This covers 10 films that contain barium. The surface energy and maximum atomic spin moment in the table were all obtained from PBE calculations in VASP 6.6.1.

| crystal | crystal structure | film | surface energy (J/m²) | max. spin moment of an atom (μB) |
|---|---|---|---|---|
| BaCo2As2(101) | I4/mmm | 3.8 Å | 0.85 | 0.893 |
| BaCoCuAs2(100) | I-4m2 | 8.3 Å | 0.60 | 1.090 |
| Ba2MnO3(001) | C2/c | 19.0 Å | 0.62 | 4.157 |
| BaMnO3(11-20) | P6_3/mmc | 8.6 Å | 0.77 | 2.651 |
| Ba2RuO4(001) | I4/mmm | 13.6 Å | 0.36 | 1.095 |
| BaCr2As2(101) | I4/mmm | 11.8 Å | 0.86 | 3.347 |
| BaMn2P2(101) | I4/mmm | 3.6 Å | 1.11 | 2.888 |
| BaMn2As2(101) | I4/mmm | 11.2 Å | 0.81 | 3.097 |
| BaMnCoAs2(100) | I-4m2 | 4.0 Å | 0.81 | 3.406 |
| BaFe2P2O8(100) | P-1 | 8.1 Å | 0.39 | 3.568 |

I don't see any clear relation between the maximum atomic spin moment and the surface energy in this table. Taking the 5 crystals that contain manganese as one group, their mean maximum atomic spin moment is 3.240 μB, while the other crystals average 1.999 μB.